Crystals that contain molybdenum, transverse speed of sound and maximum zone-centre phonon frequency without LO shift

Below are the transverse speed of sound and maximum zone-centre phonon frequency without LO shift for 12 crystals that contain molybdenum. I computed every value with PBEsol in the unnamed code.

| crystal | structure | transverse speed of sound (km/s) | max. phonon at Γ, no LO shift (cm⁻¹) |
|---|---|---|---|
| Ba2TiMoO6 | Fm-3m | 4.011 | 705.2 |
| Al2Ru3Mo3 | R32 | 3.169 | 342.2 |
| V3Mo | Cmcm | 2.470 | 293.5 |
| MoSiGe | Fdd2 | 3.602 | 361.2 |
| W3Mo5N8 | C2/m | 4.529 | 635.9 |
| AlNiRuMo | P4mm | 3.495 | 325.6 |
| NbPtMo2 | P4_2/mmc | 2.757 | 319.0 |
| VMoC | P3m1 | 4.480 | 685.5 |
| ZrMo3CN3 | Amm2 | 3.519 | 695.5 |
| CoNiCuMo | I-4m2 | 3.028 | 268.8 |
| Ta5Mo3N8 | Amm2 | 3.775 | 658.2 |
| HfTiMo2N4 | P2/m | 4.665 | 641.3 |

On the whole the transverse speed of sound goes up with the maximum zone-centre phonon frequency without LO shift, with some exceptions. Compare ZrMo3CN3 and W3Mo5N8. The maximum zone-centre phonon frequency without LO shift of ZrMo3CN3 is higher (695.5 cm⁻¹ against 635.9 cm⁻¹), and still its transverse speed of sound is lower (3.519 km/s against 4.529 km/s). There is one more case of this kind. Although the maximum zone-centre phonon frequency without LO shift of Ba2TiMoO6 (705.2 cm⁻¹) is higher than that of HfTiMo2N4 (641.3 cm⁻¹), the transverse speed of sound of Ba2TiMoO6 is lower, 4.011 km/s compared with 4.665 km/s for HfTiMo2N4. The maximum zone-centre phonon frequency without LO shift hardly separates VMoC from ZrMo3CN3 (685.5 cm⁻¹ against 695.5 cm⁻¹), while the transverse speed of sound does: 4.480 km/s against 3.519 km/s.